## Crystals of space group Aem2 that contain sulfur compared by lattice parameter a and effective electron mass

The table below lists the lattice parameter a and effective electron mass of 8 crystals of space group Aem2 that contain sulfur, all calculated with PBEsol in VASP.

\begin{tabular}{lrr}
\hline
crystal & a (Å) & electron mass (mₑ) \\
\hline
ZnCu2GeS4 & 7.4581 & 0.116 \\
Zn2GaAgS4 & 7.6604 & 0.144 \\
GaInHgS4 & 7.7326 & 0.145 \\
Ga2HgS4 & 7.7630 & 0.174 \\
Mg2AlAgS4 & 7.8383 & 0.231 \\
MgAg2SiS4 & 7.9037 & 0.212 \\
MgAg2GeS4 & 7.9652 & 0.162 \\
LiGaTeS & 8.4298 & 0.305 \\
\hline
\end{tabular}

Crystals with a larger lattice parameter a mostly have a larger effective electron mass as well, though not in every case. It doesn't hold for MgAg2GeS4 and Mg2AlAgS4. With 7.9652 Å against 7.8383 Å, MgAg2GeS4 has the larger lattice parameter a of the two, yet its effective electron mass (0.162 mₑ) is smaller than that of Mg2AlAgS4 (0.231 mₑ).